**Computed minimum direct gap, electron affinity, mean nearest-neighbour distance and energy above the bulk for sheets that contain hafnium**

For 8 sheets that contain hafnium, the table gives minimum direct gap, electron affinity, mean nearest-neighbour distance and energy above the bulk as calculated with rVV10 in the unnamed code.

```
crystal             form  minimum direct gap (eV)  electron affinity (eV)  mean nearest-neighbour distance (Å)  energy above the bulk (J/m²)
HfW2O8      single layer                    3.850                     5.2                               1.8118                          0.54
HfSe2           2 layers                    1.419                     5.2                               2.7057                          0.37
ZrHf2Se4S2      2 layers                    1.331                     5.2                               2.6288                          0.39
Zr2Hf3SeS9      2 layers                    0.997                     5.4                               2.5788                          0.38
HfSn3S8     single layer                    0.861                     6.1                               2.6015                          0.35
HfIn2Se3    single layer                    0.627                     3.8                               2.7941                          0.52
HfTiGe2Te8  single layer                    0.531                     4.3                               2.7644                          0.46
Hf2TiSe4S2  single layer                    0.215                     5.5                               2.5846                          0.39
```

The electron affinity and the mean nearest-neighbour distance tend to move in opposite directions: a crystal whose electron affinity is larger usually has a smaller mean nearest-neighbour distance. HfSn3S8 runs against this: its electron affinity is larger than that of HfW2O8 (6.1 eV against 5.2 eV), yet its mean nearest-neighbour distance, 2.6015 Å, is larger than the 1.8118 Å of HfW2O8. Of the crystals in the table, HfIn2Se3 has the largest mean nearest-neighbour distance, 2.7941 Å, and HfW2O8 the smallest mean nearest-neighbour distance, 1.8118 Å.